## Crystals of space group P4/mmm that contain iridium: calculated density of states near the Fermi level and volume per atom

For 13 crystals of space group P4/mmm that contain iridium, the density of states near the Fermi level and volume per atom were calculated with r2SCAN, using VASP 6.6.1. The results are given in the following table.

```
crystal  DOS within 0.2 eV of the Fermi level (states/eV per atom)  volume per atom (Å³)
TiIrRu2                                                       1.00                  14.4
TaNbIr2                                                       0.76                  15.9
HfIr                                                          0.69                  17.2
NbCo2Ir                                                       0.66                  12.9
TaCo2Ir                                                       0.63                  12.9
Hg2Ir                                                         0.46                  21.7
Cu7Ir                                                         0.43                  11.9
IrWO6                                                         0.39                  13.5
Al4CuIr                                                       0.36                  16.7
Al4CoIr                                                       0.34                  15.8
LaGa5Ir                                                       0.29                  19.5
CoIrSi4                                                       0.28                  13.8
Al2RhIr                                                       0.24                  13.3
```

The volume per atom did not follow the density of states near the Fermi level in any recognizable way among these crystals. The volume per atom was largest for Hg2Ir, at 21.7 Å³, and smallest for Cu7Ir, at 11.9 Å³.